Calculated values of effective hole mass, density and mean nearest-neighbour distance are given for 11 crystals that contain oxygen. All calculations were carried out in VASP at the rSCAN level.

| crystal | structure | hole mass (mₑ) | density (g/cm³) | mean nearest-neighbour distance (Å) |
|---|---|---|---|---|
| La2SO2 | P-3m1 | 1.574 | 5.756 | 2.5386 |
| Sr2NbAlO6 | P4/mmm | 1.274 | 5.337 | 2.0843 |
| TaPb2BiO6 | Amm2 | 0.634 | 8.956 | 2.0699 |
| NbVAg2O6 | Fm-3m | 1.650 | 6.522 | 2.0582 |
| CdGeO3 | R-3c | 1.941 | 7.458 | 1.9724 |
| Mn3WO6 | R-3 | 2.353 | 6.289 | 1.9676 |
| Sc2Si2O7 | Fd-3m | 1.403 | 4.287 | 1.8412 |
| MgSiO3 | R3c | 1.782 | 4.009 | 1.8006 |
| SnSiO4 | C2 | 1.943 | 3.313 | 1.7463 |
| ScHO2 | Pnma | 2.371 | 3.291 | 1.4436 |
| GaHO2 | Pnma | 3.127 | 5.214 | 1.3914 |

The effective hole mass and the mean nearest-neighbour distance largely run in opposite directions: the larger the mean nearest-neighbour distance, the smaller the effective hole mass in most cases. An exception to this tendency is La2SO2: its mean nearest-neighbour distance is larger than that of TaPb2BiO6 (2.5386 Å against 2.0699 Å), yet its effective hole mass is larger (1.574 mₑ against 0.634 mₑ).

These calculations give no indication of whether every crystal listed can be made. Some of the crystals exist only on paper.